**Calculated mean nearest-neighbour distance and work function of films that contain carbon**

Listed below are the mean nearest-neighbour distance and work function of 13 films that contain carbon, as obtained from calculations at the PBEsol level with the unnamed plane-wave code.

| crystal | crystal structure | film | mean nearest-neighbour distance (Å) | work function (eV) |
|---|---|---|---|---|
| SiC2(11-20) | P3m1 | 7.3 Å | 1.6628 | 4.88 |
| SiC(11-20) | R3m | 6.2 Å | 1.7322 | 4.84 |
| TiCrC2(11-20) | R-3m | 7.3 Å | 1.9638 | 4.44 |
| WMoC(001) | P2_12_12 | 18.1 Å | 2.0782 | 4.42 |
| TiTaWC3(11-20) | P3m1 | 9.2 Å | 2.0938 | 4.16 |
| TaWC(11-20) | P3m1 | 6.1 Å | 2.0836 | 4.07 |
| Cr2GaC(10-10) | P6_3/mmc | 9.8 Å | 2.0924 | 4.02 |
| Zr2SiC(010) | Pmc2_1 | 15.1 Å | 2.3355 | 3.94 |
| Ti2Ta3C5(110) | – | 8 Å, Ti at the surface | 2.1050 | 3.75 |
| Ta2C(10-10) | CdI2 type | 13.4 Å | 2.1494 | 3.71 |
| TiNbC(11-20) | P3m1 | 6.1 Å | 2.0570 | 3.35 |
| Ta4Nb2C3(10-10) | – | 8 Å, Nb at the surface | 2.1359 | 3.32 |
| Y2CO(10-10) | R-3m | 4.0 Å | 2.1678 | 3.19 |

In the majority of cases, the crystals of larger work function are those of smaller mean nearest-neighbour distance. One departure from the trend concerns TiTaWC3(11-20) and TiNbC(11-20). With 4.16 eV against 3.35 eV, TiTaWC3(11-20) has the larger work function, but its mean nearest-neighbour distance (2.0938 Å) is larger than that of TiNbC(11-20) (2.0570 Å).

SiC2(11-20) shows the largest work function in the set, 4.88 eV, while the smallest work function, 3.19 eV, is found for Y2CO(10-10). Taking separately the 3 crystals that contain silicon, one finds a mean work function of 4.55 eV for them and of 3.84 eV for the rest.